**Crystals of three elements and their calculated band gaps**

The table below lists the band gaps of 9 crystals of three elements, which we calculate with DD-r2SCANH in the unnamed plane-wave code. For the structures, we rely on a prior relaxation with HSE06. The mean atomic mass in the table is not a result of the calculations but follows from the formula.

```
crystal  structure  mean atomic mass (u)  band gap (eV)
Pb2TeSe       Pmmn                   155           0.91
Pb2TeSe     P4/mmm                   155           0.58
LuBiO4      I4_1/a                    75           2.90
Zn2HgS3         P1                    71           1.87
LaTaO4        Pbca                    64           4.90
Cd2SnO4       Pbam                    58           2.86
MgHfO3         R-3                    50           8.09
AlAgS2        P3m1                    50           3.23
MgZr2O5       Cmcm                    36           7.46
```

MgHfO3 has the largest band gap in the table, 8.09 eV, and Pb2TeSe (P4/mmm) has the smallest, 0.58 eV. Crystals with a larger band gap tend to have a lower mean atomic mass, though the relation is not strict. An exception is LuBiO4: its band gap of 2.90 eV is larger than that of Zn2HgS3 (1.87 eV), while its mean atomic mass of 75 u is higher than that of Zn2HgS3 (71 u). Of the crystals in the table, 5 contain oxygen. Their mean band gap is 5.24 eV, that of the others 1.65 eV.